The table lists the shear modulus, mean nearest-neighbour distance, density and Debye temperature of 18 crystals of space group Immm. All values were calculated with r2SCAN in the unnamed plane-wave code.

| crystal | shear modulus (GPa) | mean nearest-neighbour distance (Å) | density (g/cm³) | elastic Debye temperature (K) |
|---|---|---|---|---|
| VPt2 | 122.8 | 2.69 | 16.951 | 368.0 |
| Ir3RuO8 | 108.9 | 1.95 | 10.562 | 489.0 |
| VPd2 | 81.4 | 2.68 | 10.346 | 387.6 |
| Ni2Mo | 102.3 | 2.52 | 9.828 | 469.9 |
| AlIn2Fe3Co6 | 86.1 | 2.47 | 8.593 | 452.4 |
| VNi2 | 94.5 | 2.49 | 8.394 | 501.8 |
| Al2InFe3Co6 | 102.2 | 2.44 | 8.011 | 517.9 |
| Li2PtO2 | 47.8 | 1.96 | 7.664 | 380.0 |
| Lu2Se3 | 31.7 | 2.79 | 7.128 | 230.9 |
| InAs | 32.5 | 2.84 | 6.859 | 254.6 |
| In2Se3 | 25.2 | 2.71 | 5.823 | 230.3 |
| Sn3Se2S | 30.1 | 2.95 | 5.731 | 254.9 |
| Sc3Ga2N5 | 119.2 | 2.15 | 5.393 | 709.0 |
| Ge3Se2S | 47.5 | 2.75 | 5.291 | 355.1 |
| Al2Se3 | 43.4 | 2.51 | 4.524 | 367.2 |
| Sc3Al2N5 | 164.0 | 2.11 | 4.223 | 946.4 |
| Sc2AlN3 | 163.1 | 2.13 | 4.220 | 936.4 |
| Li2NiO2 | 58.0 | 1.90 | 3.774 | 620.1 |

Of all the crystals, Sc3Al2N5 has the highest Debye temperature. It is 946.4 K. At the other end stands In2Se3, with 230.3 K. The shear modulus and the Debye temperature mostly rise together. A crystal with a higher shear modulus usually has a higher Debye temperature. The trend fails for VPt2 and Li2NiO2. Their shear modulus values are 122.8 GPa and 58.0 GPa. Their Debye temperature values are 368.0 K and 620.1 K. The Debye temperature of VPt2 is lower, although its shear modulus is higher.